**Crystals that contain magnesium: minimum direct gaps**

Below are calculated values of minimum direct gaps for 6 crystals that contain magnesium. The calculations used RPBE in Elk. Structures were relaxed beforehand with PBE. The mean atomic mass needs no calculation. The formula fixes it.

| crystal | structure | mean atomic mass (u) | minimum direct gap (eV) |
|---|---|---|---|
| Y2MgTe4 | P-6m2 | 101.79 | 1.21 |
| MgTe | wurtzite | 75.95 | 2.54 |
| MgSe | wurtzite | 51.64 | 2.76 |
| Mg2SeS | P-4m2 | 39.91 | 2.95 |
| MgS | wurtzite | 28.18 | 3.60 |
| MgO | wurtzite | 20.15 | 3.57 |

The minimum direct gap ranges from 1.21 eV for Y2MgTe4 to 3.60 eV for MgS. The minimum direct gap tends to fall as the mean atomic mass rises. Some crystals do not follow this. Compare MgS with MgO. The mean atomic mass of MgS is higher, at 28.18 u versus 20.15 u. Its minimum direct gap, at 3.60 eV versus 3.57 eV, is larger all the same. Along MgO 3.57 eV, MgS 3.60 eV, MgSe 2.76 eV, MgTe 2.54 eV, only one element changes, each time to the next one down its group. The minimum direct gap goes up at some steps and down at others.